## Formation energies in crystals of three elements

Here we collect the formation energies of 10 crystals of three elements. The values come from calculations with r2SCAN, run in GPAW 26.7.0. The mean atomic mass is set by the formula of each crystal. The calculations do not affect it.

| crystal | structure | formation energy (eV/atom) | mean atomic mass (u) |
|---|---|---|---|
| GeSn14C | F-43m | 0.2303 | 109.2 |
| In3SbAs2 | P2/m | −0.1010 | 102.7 |
| CoPt3Si4 | Cm | −0.6206 | 94.6 |
| InCu2Ag | F-43m | 0.0636 | 87.4 |
| Hf3SnS8 | R-3m | −1.4608 | 75.9 |
| AlInAs2 | Cm | −0.4966 | 72.9 |
| NaTaP2 | R-3m | −0.6406 | 66.5 |
| TaNb5C6 | P-6m2 | −0.2685 | 59.8 |
| Mg2SeS | P3m1 | −1.5669 | 39.9 |
| TiVS4 | I4_1md | −1.1338 | 37.8 |

The formation energy is highest for GeSn14C, at 0.2303 eV/atom. It is lowest for Mg2SeS, at −1.5669 eV/atom. There is a trend between the mean atomic mass and the formation energy. Crystals with a higher mean atomic mass mostly show a higher formation energy. Hf3SnS8 and TaNb5C6 break the pattern. The mean atomic mass is 75.9 u for Hf3SnS8 and 59.8 u for TaNb5C6. The formation energy is −1.4608 eV/atom for Hf3SnS8 and −0.2685 eV/atom for TaNb5C6, so that of Hf3SnS8 is lower. We can split the table in two. The 3 crystals that contain sulfur average −1.3872 eV/atom in formation energy. The others average −0.2619 eV/atom.